The table lists the c-axis Drude plasma energy, c-axis phonon-limited resistivity at 300 K and density of states near the Fermi level of 13 crystals that contain sulfur, calculated with r2SCAN in the unnamed plane-wave code.

```
crystal  structure  c-axis Drude plasma energy (eV)  c-axis phonon-limited resistivity at 300 K (μΩ cm)  DOS within 0.2 eV of the Fermi level (states/eV per atom)
VS         WC type                              5.4                                                  11                                                       0.73
TiS      NiAs type                              3.3                                                  47                                                       0.63
NbS        WC type                              7.2                                                  13                                                       0.61
Sc2SeS        R-3m                              2.5                                                  99                                                       0.49
Hf2S      P6_3/mmc                              3.0                                                  44                                                       0.41
ZrS      NiAs type                              3.7                                                  37                                                       0.39
Zr2S      P6_3/mmc                              3.1                                                  40                                                       0.39
Sc2AsS        R-3m                              5.1                                                  17                                                       0.37
La3Sb2S      P-3m1                              2.2                                                  67                                                       0.36
HfS      NiAs type                              3.9                                                  30                                                       0.28
Y3Sb2S       P-3m1                              2.5                                                  62                                                       0.28
Lu3Sb2S      P-3m1                              2.5                                                  68                                                       0.24
Sc2GeS        R-3m                              2.5                                                  30                                                       0.22
```

The c-axis Drude plasma energy ranges from 2.2 eV for La3Sb2S to 7.2 eV for NbS. Crystals with a higher c-axis Drude plasma energy mostly have a lower c-axis phonon-limited resistivity at 300 K. TiS is an exception: its c-axis Drude plasma energy is higher than that of Sc2GeS (3.3 eV against 2.5 eV), yet its c-axis phonon-limited resistivity at 300 K is higher (47 μΩ cm against 30 μΩ cm).